### Calculated band gaps for crystals that contain strontium

In this section we compare 9 crystals that contain strontium. With r2SCAN in Quantum ESPRESSO, we calculate their band gaps, which the table lists. Before these calculations, we relax the crystal structures with PBEsol. We do not calculate the mean atomic mass. We take it from the formula of each crystal.

| crystal | structure | band gap (eV) | mean atomic mass (u) |
|---|---|---|---|
| SrCl2 | Pnnm | 5.962 | 52.8 |
| BaSrCl4 | P4/mmm | 5.706 | 61.1 |
| K2SrC2O6 | R-3m | 4.486 | 26.0 |
| SrZrO3 | P4/mbm | 3.909 | 45.4 |
| Sr4ZrHf2TiO12 | P4/m | 3.367 | 51.9 |
| SrTiO3 | cubic perovskite | 2.408 | 36.7 |
| Sr3ReH7 | P6_3/mmc | 0.994 | 41.5 |
| BaSrCuO3 | Imm2 | 0.000 | 56.1 |
| BaSr2Ca3Hg4 | Pm | 0.000 | 123.5 |

For this set of crystals, knowing the band gap tells us little about the mean atomic mass.